**Table of band gaps for crystals that contain fluorine**

The following table reports calculated band gaps for 11 crystals that contain fluorine. The calculations were made with PBE+D3(BJ), and the unnamed code was used throughout. Unlike the other columns, the mean atomic mass requires no calculation, being fixed by the formula.

\begin{tabular}{lrrr}
\hline
crystal & structure & band gap (eV) & mean atomic mass (u) \\
\hline
HgF2 & CdI2 type & 1.04 & 79.5 \\
BaF2 & fluorite & 6.84 & 58.4 \\
RbZnF3 & cubic perovskite & 3.77 & 41.6 \\
Na2AgAsF6 & Fm-3m & 1.89 & 34.3 \\
HgC4F6 & P-1 & 3.58 & 33.0 \\
KZnF3 & cubic perovskite & 3.78 & 32.3 \\
Cl3F & P2/m & 0.79 & 31.3 \\
HClF2 & P6/mmm & 1.07 & 18.6 \\
BeF & R-3m & 0.00 & 14.0 \\
C4F & R-3m & 0.00 & 13.4 \\
LiF & rock salt & 9.25 & 13.0 \\
\hline
\end{tabular}

The band gap and the mean atomic mass do not appear to be related in any systematic way here.

As a rule, PBE+D3(BJ) yields band gaps that are smaller than the measured ones.